The following table contains 11 crystals of space group P4/nmm. For each, the density, density of states near the Fermi level, formation energy and volume per atom were computed with HSE06 in the unnamed plane-wave code.

| crystal | density (g/cm³) | DOS within 0.2 eV of the Fermi level (states/eV per atom) | formation energy (eV/atom) | volume per atom (Å³) |
|---|---|---|---|---|
| HfTaSi | 12.1 | 0.3 | -0.7365 | 17.76 |
| ZrPtGe2 | 10.4 | 0.4 | -0.7273 | 17.21 |
| Nb2Pd | 9.6 | 0.6 | -0.3000 | 16.85 |
| ZrTaSi | 9.2 | 0.3 | -0.8079 | 18.06 |
| TiTaSi | 8.7 | 0.5 | -0.5726 | 16.41 |
| Cu2Sn | 8.5 | 0.3 | -0.0124 | 16.05 |
| V2Pd | 8.4 | 0.6 | -0.2613 | 13.65 |
| ScHfSb | 8.4 | 0.6 | -0.7682 | 22.84 |
| InCu2 | 8.4 | 0.3 | 0.0146 | 16.01 |
| ScHfSn | 8.1 | 0.4 | -0.5696 | 23.41 |
| CrWSbO | 7.9 | 0.3 | -0.6679 | 19.54 |

At the two ends of the range in formation energy are ZrTaSi, with -0.8079 eV/atom, and InCu2, with 0.0146 eV/atom. A higher formation energy mostly goes together with a smaller volume per atom in this table.

One departure from the trend concerns ScHfSn and HfTaSi. With a formation energy of -0.5696 eV/atom, ScHfSn lies above HfTaSi at -0.7365 eV/atom, but its volume per atom, 23.41 Å³, is larger than that of HfTaSi, 17.76 Å³. Averaged over the 3 crystals that contain tantalum, the formation energy is -0.7057 eV/atom. For the others, the average is -0.4115 eV/atom. The sequence TiTaSi -0.5726 eV/atom, ZrTaSi -0.8079 eV/atom, HfTaSi -0.7365 eV/atom replaces one element by the next heavier member of its group. The formation energy neither rises nor falls consistently along it.